Computed transverse speed of sound, longitudinal speed of sound, mean nearest-neighbour distance and formation energy of crystals that contain bismuth

I calculated the transverse speed of sound, longitudinal speed of sound, mean nearest-neighbour distance and formation energy of 8 crystals that contain bismuth with PBEsol, using the unnamed plane-wave code, and collected the results in the following table.

<table>
<tr><th>crystal</th><th>structure</th><th>transverse speed of sound (km/s)</th><th>longitudinal speed of sound (km/s)</th><th>mean nearest-neighbour distance (Å)</th><th>formation energy (eV/atom)</th></tr>
<tr><td>Cd2BiSbO6</td><td>R3</td><td>2.20</td><td>4.63</td><td>2.0915</td><td>-1.274</td></tr>
<tr><td>CdBiO3</td><td>R3</td><td>2.03</td><td>4.31</td><td>2.1784</td><td>-1.062</td></tr>
<tr><td>In4BiAs3</td><td>P-43m</td><td>1.90</td><td>3.59</td><td>2.6863</td><td>-0.100</td></tr>
<tr><td>ThBi</td><td>CsCl type</td><td>1.58</td><td>3.15</td><td>3.3657</td><td>-0.594</td></tr>
<tr><td>ThBi</td><td>NiAs type</td><td>1.55</td><td>3.13</td><td>3.2406</td><td>-0.499</td></tr>
<tr><td>PtBi</td><td>NiAs type</td><td>1.52</td><td>3.37</td><td>2.8055</td><td>-0.264</td></tr>
<tr><td>In4Bi3As</td><td>P-43m</td><td>1.50</td><td>2.96</td><td>2.7704</td><td>0.019</td></tr>
<tr><td>InBi</td><td>zinc blende</td><td>1.43</td><td>2.79</td><td>2.9102</td><td>0.054</td></tr>
</table>

I found that a higher longitudinal speed of sound usually went together with a higher transverse speed of sound. The trend was broken by PtBi and ThBi (CsCl type): although the longitudinal speed of sound of PtBi (3.37 km/s) was higher than that of ThBi (CsCl type) (3.15 km/s), its transverse speed of sound (1.52 km/s) was lower than that of ThBi (CsCl type) (1.58 km/s). The mean longitudinal speed of sound was 3.11 km/s for the 3 crystals that contain indium and 3.72 km/s for the remaining ones.